Computed minimum direct gap and effective hole mass for a set of crystals of three elements

The table below lists the minimum direct gap and effective hole mass of 9 crystals of three elements, calculated with PBEsol+D3(BJ) in SIESTA 5.4.2. Prior to these calculations, all structures were relaxed with r2SCAN. The mean atomic mass is determined by the formula of each crystal and is therefore independent of the calculations.

| crystal | structure | minimum direct gap (eV) | mean atomic mass (u) | hole mass (mₑ) |
|---|---|---|---|---|
| MgSiO3 | R3c | 5.521 | 20.08 | 1.77 |
| Si7SnC8 | P3m1 | 2.463 | 25.71 | 0.59 |
| Si2SnN4 | P2_1/m | 2.456 | 32.99 | 1.18 |
| ZnGeN2 | Pna2_1 | 1.962 | 41.51 | 0.51 |
| Na3SbS4 | I-43m | 1.865 | 39.87 | 0.95 |
| Ga5As4P | Cm | 0.791 | 67.93 | 0.11 |
| NaInTe2 | I4/mcm | 0.752 | 98.25 | 0.48 |
| Cd4HgS5 | R3m | 0.638 | 81.05 | 0.24 |
| AlIn3N4 | Pm | 0.462 | 53.43 | 0.20 |

The largest effective hole mass in the table belongs to MgSiO3, with 1.77 mₑ. At the other end of the range lies Ga5As4P, with 0.11 mₑ. In the majority of cases, the crystals of larger effective hole mass are also those of larger minimum direct gap. Cd4HgS5 and Ga5As4P go against this tendency. Cd4HgS5 has the larger effective hole mass of the two (0.24 mₑ against 0.11 mₑ). Yet its minimum direct gap is smaller: 0.638 eV against 0.791 eV. Averaged over the 3 crystals that contain silicon, the effective hole mass is 1.18 mₑ. The remaining crystals average 0.41 mₑ.